**Crystals that contain cadmium and their mean nearest-neighbour distance and density**

We used MACE 0.3.16 with MACE-MPA-0 to calculate the mean nearest-neighbour distance and density of 20 crystals that contain cadmium. The table shows the values. The mean atomic mass needs no calculation. It follows from the formula.

```
crystal                mean nearest-neighbour distance (Å)  density (g/cm³)  mean atomic mass (u)
CdHg2Te3 (C2)                                        2.751             7.36                149.40
Cd2HgTe3 (P3m1)                                      2.877             6.06                134.70
Ga2CdBi2 (Cmmm)                                      2.953             8.06                133.96
CdTe (P6_422)                                        2.896             6.19                120.00
CdAgSb (half-Heusler)                                2.891             7.63                114.01
Cd2TeSe (P-6m2)                                      2.946             6.78                107.85
Cd4SnS5 (R-3m)                                       2.770             5.59                 72.86
ZnCd3S4 (Pm)                                         2.466             4.47                 66.36
CdCuS2 (P-4m2)                                       2.357             4.59                 60.02
Li2CdPd (Heusler)                                    2.717             6.26                 58.18
MgCd2S3 (Immm)                                       2.678             4.80                 57.55
CdRh2O4 (spinel)                                     2.096             7.17                 54.60
Zn3CdS4 (R3m)                                        2.375             4.20                 54.60
CdHBrO (P6_3mc)                                      1.787             5.00                 52.33
CaZn2CdO4 (P3m1)                                     2.086             4.82                 43.41
CdSeO4 (Pmn2_1)                                      1.774             4.95                 42.56
CdSiN2 (P3m1)                                        1.862             5.55                 42.13
CdTiO3 (R3c)                                         1.949             5.88                 41.65
Ca3MgCdO5 (Imm2)                                     2.308             4.26                 33.69
TiCdSi2O7 (C2)                                       1.719             4.20                 29.86
```

The mean nearest-neighbour distance ranges from 1.719 Å for TiCdSi2O7 to 2.953 Å for Ga2CdBi2. There is a tendency for the mean atomic mass to increase with the mean nearest-neighbour distance. An exception is Cd2TeSe. Its mean nearest-neighbour distance is larger than that of CdHg2Te3 (2.946 Å against 2.751 Å), but its mean atomic mass is lower: 107.85 u against 149.40 u. Ca3MgCdO5 and CdHBrO are also an exception. Ca3MgCdO5 has the larger mean nearest-neighbour distance (2.308 Å against 1.787 Å), yet its mean atomic mass is lower (33.69 u against 52.33 u).